The defect formation energy, outward shift of the neighbours, maximum atomic spin moment and maximum gap near the Fermi level of point defects in crystals that contain indium

We calculated the defect formation energy, outward shift of the neighbours, maximum atomic spin moment and maximum gap near the Fermi level of 6 point defects in crystals that contain indium. The method was r2SCAN+rVV10, and the program was the unnamed code. The results fill the table below.

```json
[
  {"crystal": "ScInO3", "crystal structure": "R32", "defect": "Sc vacancy, cell of 39 atoms", "defect formation energy (eV)": 14.7, "mean outward shift of neighbours (Å)": 0.20, "max. spin moment of an atom (μB)": 0.64, "max. gap near the Fermi level (eV)": 2.823},
  {"crystal": "Sc3Ga2InN6", "crystal structure": "Cm", "defect": "Sc vacancy (site 2 of 3), cell of 23 atoms", "defect formation energy (eV)": 9.3, "mean outward shift of neighbours (Å)": 0.12, "max. spin moment of an atom (μB)": 0.50, "max. gap near the Fermi level (eV)": 1.445},
  {"crystal": "GaInCu2O4", "crystal structure": "Pmma", "defect": "In vacancy, cell of 31 atoms", "defect formation energy (eV)": 6.3, "mean outward shift of neighbours (Å)": 0.09, "max. spin moment of an atom (μB)": 0.27, "max. gap near the Fermi level (eV)": 0.375},
  {"crystal": "GaInS3", "crystal structure": "R3c", "defect": "Ga vacancy, cell of 39 atoms", "defect formation energy (eV)": 5.0, "mean outward shift of neighbours (Å)": 0.07, "max. spin moment of an atom (μB)": 0.21, "max. gap near the Fermi level (eV)": 1.100},
  {"crystal": "Al2GaInN4", "crystal structure": "P-42m", "defect": "In vacancy, cell of 31 atoms", "defect formation energy (eV)": 5.9, "mean outward shift of neighbours (Å)": 0.03, "max. spin moment of an atom (μB)": 0.51, "max. gap near the Fermi level (eV)": 1.026},
  {"crystal": "GaIn3Se4", "crystal structure": "P3m1", "defect": "Ga vacancy, cell of 31 atoms", "defect formation energy (eV)": 2.4, "mean outward shift of neighbours (Å)": -0.52, "max. spin moment of an atom (μB)": 0.09, "max. gap near the Fermi level (eV)": 0.295}
]
```

Crystals with a higher defect formation energy mostly have a larger outward shift of the neighbours as well. The rule is not strict, though. The tendency does not hold for the In vacancy in Al2GaInN4 and the Ga vacancy in GaInS3. With 5.9 eV against 5.0 eV, the In vacancy in Al2GaInN4 has the higher defect formation energy, but with 0.03 Å against 0.07 Å, its outward shift of the neighbours is smaller. The defect formation energy ranges from 2.4 eV for the Ga vacancy in GaIn3Se4 up to 14.7 eV for the Sc vacancy in ScInO3. The defects are neutral. Their energies are for atoms exchanged with the pure elements.